# A table of mean nearest-neighbour distance, formation energy and minimum direct gap for crystals of space group R3

Here we collect the mean nearest-neighbour distance, formation energy and minimum direct gap of 9 crystals of space group R3. Every value was calculated with HSE06, using the unnamed plane-wave code.

```
crystal     mean nearest-neighbour distance (Å)  formation energy (eV/atom)  minimum direct gap (eV)
Zn2GeSnO6                                  1.94                     -1.5923                     3.93
Mg2GeSnO6                                  1.95                     -2.1535                     5.26
TiZn2PbO6                                  1.96                     -1.7493                     3.49
HfZn2SnO6                                  2.03                     -2.1054                     4.43
Ru4Si3Ge                                   2.38                     -0.7506                     0.84
Mg2GeSnS6                                  2.44                     -0.7648                     2.27
Mg2TiGeSe6                                 2.55                     -0.8935                     0.60
Mg2GeSnSe6                                 2.59                     -0.6366                     0.88
Mg2HfGeSe6                                 2.60                     -0.9631                     0.83
```

Of all the crystals in the table, Mg2HfGeSe6 has the largest mean nearest-neighbour distance at 2.60 Å, while Zn2GeSnO6 has the smallest mean nearest-neighbour distance at 1.94 Å. On the whole, crystals with a larger mean nearest-neighbour distance have a smaller minimum direct gap, though not every pair follows this. Mg2GeSnO6 goes against this: its mean nearest-neighbour distance is larger than that of Zn2GeSnO6 (1.95 Å against 1.94 Å), yet its minimum direct gap is larger (5.26 eV against 3.93 eV). Calculations of this kind do not tell us whether all of these crystals can actually be made. Some of them exist only on paper.